For 6 crystals of three elements, bulk modulus, shear modulus and volume per atom were calculated with SIESTA at the PBEsol+U level, and the results are collected below.

\begin{tabular}{lrrrr}
\hline
crystal & structure & bulk modulus (GPa) & shear modulus (GPa) & volume per atom (Å³) \\
\hline
SrTiO3 & cubic perovskite & 175.79 & 117 & 12.096 \\
CaTiO3 & cubic perovskite & 179.57 & 109 & 11.634 \\
TaSbO5 & Amm2 & 181.62 & 56 & 14.110 \\
ZrGeO4 & I-4m2 & 171.17 & 49 & 12.704 \\
NaCoF4 & Cmmm & 52.38 & 15 & 12.765 \\
CuInS2 & P6\_3/mmc & 67.30 & 11 & 22.600 \\
\hline
\end{tabular}

In general, the shear modulus is lower where the volume per atom is larger, with some exceptions. The trend does not hold for SrTiO3 and CaTiO3. Although SrTiO3 has the larger volume per atom (12.096 Å³ against 11.634 Å³), its shear modulus is higher: 117 GPa against 109 GPa. The largest volume per atom in the table belongs to CuInS2, at 22.600 Å³, and the smallest to CaTiO3, at 11.634 Å³.